## Formation energy and density of crystals of space group Cc that contain tin

We use MACE 0.3.16 with MACE-MPA-0 to calculate the formation energy and density of 11 crystals of space group Cc that contain tin. The table shows the results. We obtain the mean atomic mass from the formula, not from the calculations.

```
crystal     formation energy (eV/atom)  density (g/cm³)  mean atomic mass (u)
Cu2SnTe3                        -0.169             5.91                   105
Si3Sn3N8                        -0.412             4.79                    39
Cu2SnS3                         -0.337             4.65                    57
Si3GeSn2N8                      -0.500             4.62                    36
Si2Ge3Sn                         0.062             4.56                    65
Si3Ge4Sn                         0.062             4.38                    62
SiSnN2O                         -0.995             4.12                    38
Mg2SiSnO6                       -2.500             4.03                    29
SnO2                            -1.476             3.62                    50
Na4SnO3                         -1.507             3.09                    32
GeSnO4                          -1.621             3.02                    43
```

The formation energy and the density mostly rise together: a higher formation energy usually comes with a higher density. The trend breaks for Si3Ge4Sn and Si3Sn3N8. Although the formation energy of Si3Ge4Sn is higher (0.062 eV/atom, compared with -0.412 eV/atom for Si3Sn3N8), the density of Si3Ge4Sn is lower (4.38 g/cm³, compared with 4.79 g/cm³). Si2Ge3Sn and Cu2SnS3 also break the trend. The formation energy of Si2Ge3Sn is higher (0.062 eV/atom versus -0.337 eV/atom), yet Si2Ge3Sn has a lower density, 4.56 g/cm³ against 4.65 g/cm³. The highest density we find is that of Cu2SnTe3, 5.91 g/cm³, and the lowest density is that of GeSnO4, 3.02 g/cm³.